**Minimum direct gaps of crystals that contain zinc**

In this section I turn to 6 crystals that contain zinc. Their minimum direct gaps, as listed below, come from calculations with sX-LDA that I carried out in VASP 6.6.1. The geometries come from an earlier relaxation with PBEsol. The mean atomic mass is derived from the formula of each crystal and not from the calculations.

| crystal | structure | mean atomic mass (u) | minimum direct gap (eV) |
|---|---|---|---|
| ZnS | P6_3/mmc | 49 | 2.064 |
| Zn4Te2SeS | Cm | 78 | 1.665 |
| ZnBe3Cd2Te3Se3 | P31m | 78 | 2.087 |
| ZnSe | P6_3/mmc | 72 | 0.850 |
| ZnO | P6_3/mmc | 41 | 2.972 |
| ZnSnF6 | R-3 | 37 | 6.858 |

- There is a tendency, though not a strict one, for the minimum direct gap to decrease as the mean atomic mass increases.
- A counterexample: ZnBe3Cd2Te3Se3 (mean atomic mass 78 u, minimum direct gap 2.087 eV) and ZnSe (mean atomic mass 72 u, minimum direct gap 0.850 eV). The mean atomic mass of ZnBe3Cd2Te3Se3 is higher, yet its minimum direct gap is larger.
- Along ZnO 2.972 eV, ZnS 2.064 eV, ZnSe 0.850 eV, with one element replaced by the next one down its group each time, the minimum direct gap decreases without interruption.
- I have separated the 3 crystals that contain selenium from the rest. Their mean minimum direct gap is 1.534 eV, against 3.965 eV for the others.